Below are maximum atomic spin moment and band gap on the k-point mesh for 8 crystals of space group P-3m1. The values were computed with PBE+U, using VASP 6.6.1. A gap below 0.1 eV counts as zero.

```
crystal     max. spin moment of an atom (μB)  gap on the k-point mesh (eV)
Mn2FeAg3O6                               4.3                           0.0
Rb3VMn2O8                                3.0                           0.0
Na6TiV2F18                               1.0                           1.9
Cs2LiCoF6                                3.2                           2.0
Fe2WPb3O9                                4.2                           2.5
K6TiMn2F18                               3.0                           3.2
Cs3YV2O8                                 0.0                           3.4
Al2FeF9                                  4.5                           3.8
```

The largest maximum atomic spin moment belongs to Al2FeF9, at 4.5 μB. The smallest belongs to Cs3YV2O8, at 0.0 μB. For these crystals, band gap on the k-point mesh and maximum atomic spin moment are not related in any evident way. The 3 crystals that contain vanadium have a mean maximum atomic spin moment of 1.3 μB, the others one of 3.8 μB.